This table covers 8 films that contain molybdenum. The work function and density of states near the Fermi level shown for each were computed with optB88-vdW, and the runs were done in CP2K 2026.2. The structures used here come from an earlier relaxation with PBEsol.

```
crystal         crystal structure                     film  work function (eV)  DOS within 0.2 eV of the Fermi level (states/eV per atom)
MoSiGe(110)                  I4mm                    9.2 Å               4.523                                                      0.537
TiMoN(100)                  I-4m2                    6.3 Å               3.933                                                      0.859
VMoN2(11-20)                P-6m2                    4.2 Å               4.354                                                      0.611
W2MoSi6(110)               I4/mmm                    9.1 Å               4.507                                                      0.456
W3Mo2(010)                   Fmmm                    4.5 Å               4.692                                                      0.911
Pt2Mo(001)                   Immm                   12.4 Å               5.714                                                      0.844
WMoSi4(100)                  C2/m                   11.7 Å               4.611                                                      0.364
BaMo3Te3(0001)                  –  11 Å, Ba at the surface               3.511                                                      0.576
```

Of all the crystals listed, Pt2Mo(001) has the largest work function (5.714 eV) and BaMo3Te3(0001) the smallest (3.511 eV). Knowing the density of states near the Fermi level of a crystal here tells you little about its work function.